### Computed work function and density of states near the Fermi level of films with (111) faces

The table lists the work function and density of states near the Fermi level of 8 films with (111) faces, calculated at the r2SCAN level with GPAW 26.7.0. Prior to these calculations, all structures had been relaxed using PBEsol.

| crystal | crystal structure | film | work function (eV) | DOS within 0.2 eV of the Fermi level (states/eV per atom) |
|---|---|---|---|---|
| Pd(111) | fcc | 11.2 Å | 5.21 | 2.1 |
| Rh2Ir3(111) | – | 11 Å, Rh at the surface | 5.07 | 1.3 |
| Rh(111) | fcc | 6.5 Å | 5.01 | 1.5 |
| Ru(111) | – | 11 Å, Ru at the surface | 4.93 | 1.2 |
| Ag2Au(111) | – | 7 Å, Ag at the surface | 4.62 | 0.3 |
| Ag2Au3(111) | – | 12 Å, Ag at the surface | 4.54 | 0.3 |
| Ni3Bi2As4(111) | – | 10 Å, Bi at the surface | 3.97 | 0.6 |
| Nb(111) | bcc | 12.3 Å | 3.80 | 1.1 |

Crystals with a higher density of states near the Fermi level tend to have a larger work function. One departure from the trend concerns Nb(111) and Ag2Au(111): the density of states near the Fermi level of Nb(111) is higher (1.1 states/eV per atom versus 0.3 states/eV per atom), yet its work function (3.80 eV) is smaller than that of Ag2Au(111) (4.62 eV). The largest work function in the table, 5.21 eV, belongs to Pd(111), and the smallest, 3.80 eV, to Nb(111).